The rows hold 8 crystals of space group R3 that contain nitrogen. Their shear modulus, elastic constant C13 and elastic constant C12 are calculated values, obtained with MACE-MPA-0 in MACE 0.3.16. Mean atomic masses follow from the formulas. They are not results of the calculations.

```json
[
  {"crystal": "TaWMoN3", "mean atomic mass (u)": 84, "shear modulus (GPa)": 183.2, "C13 (GPa)": 268.3, "C12 (GPa)": 333},
  {"crystal": "In5BN6", "mean atomic mass (u)": 56, "shear modulus (GPa)": 52.5, "C13 (GPa)": 82.1, "C12 (GPa)": 87},
  {"crystal": "Zr3Sn3N8", "mean atomic mass (u)": 53, "shear modulus (GPa)": 23.9, "C13 (GPa)": 69.5, "C12 (GPa)": 80},
  {"crystal": "Hf3Si3N8", "mean atomic mass (u)": 52, "shear modulus (GPa)": 75.3, "C13 (GPa)": 101.7, "C12 (GPa)": 104},
  {"crystal": "Zr3Ge3N8", "mean atomic mass (u)": 43, "shear modulus (GPa)": 45.9, "C13 (GPa)": 79.1, "C12 (GPa)": 69},
  {"crystal": "AlGa5N6", "mean atomic mass (u)": 38, "shear modulus (GPa)": 102.6, "C13 (GPa)": 59.7, "C12 (GPa)": 106},
  {"crystal": "Zr3Si3N8", "mean atomic mass (u)": 34, "shear modulus (GPa)": 65.5, "C13 (GPa)": 76.1, "C12 (GPa)": 80},
  {"crystal": "Si3Ge3N8", "mean atomic mass (u)": 30, "shear modulus (GPa)": 118.2, "C13 (GPa)": 110.7, "C12 (GPa)": 137}
]
```

- Shear modulus and elastic constant C12 go together, as a rule. A higher shear modulus mostly comes with a higher elastic constant C12.
- Compare Zr3Ge3N8 with Zr3Sn3N8. The shear modulus is 45.9 GPa for Zr3Ge3N8 and 23.9 GPa for Zr3Sn3N8. The elastic constant C12 is 69 GPa and 80 GPa. So Zr3Ge3N8 has the higher shear modulus and yet the lower elastic constant C12.
- The 3 crystals that contain zirconium have a mean shear modulus of 45.1 GPa. The others average 106.4 GPa.
- No crystal in the table exceeds TaWMoN3 in shear modulus, at 183.2 GPa. None falls below Zr3Sn3N8, at 23.9 GPa.